## Summary of Fermi velocity and maximum atomic spin moment for crystals of space group P-3m1

This memo covers 6 crystals of space group P-3m1. Their Fermi velocity and maximum atomic spin moment were calculated with VASP using LAK, and the results are tabulated below. Relaxed structures from PBE served as the starting point for these calculations. The mean atomic mass is derived from the formula, not from the calculations.

```
crystal  mean Fermi velocity (×10⁵ m/s)  max. spin moment of an atom (μB)  mean atomic mass (u)
CrAuTe2                             5.3                               3.6                   126
CoPd                                4.2                               2.1                    83
VWSb2                               2.3                               2.0                   120
CoAg                                5.0                               2.1                    83
MnWSb2                              2.1                               3.8                   121
CoCu                                6.3                               1.9                    61
```

Crystals whose maximum atomic spin moment is larger mostly show a higher mean atomic mass as well. This does not hold for every pair. CoPd has the larger maximum atomic spin moment (2.1 μB against 2.0 μB for VWSb2), yet its mean atomic mass is lower: 83 u against 120 u.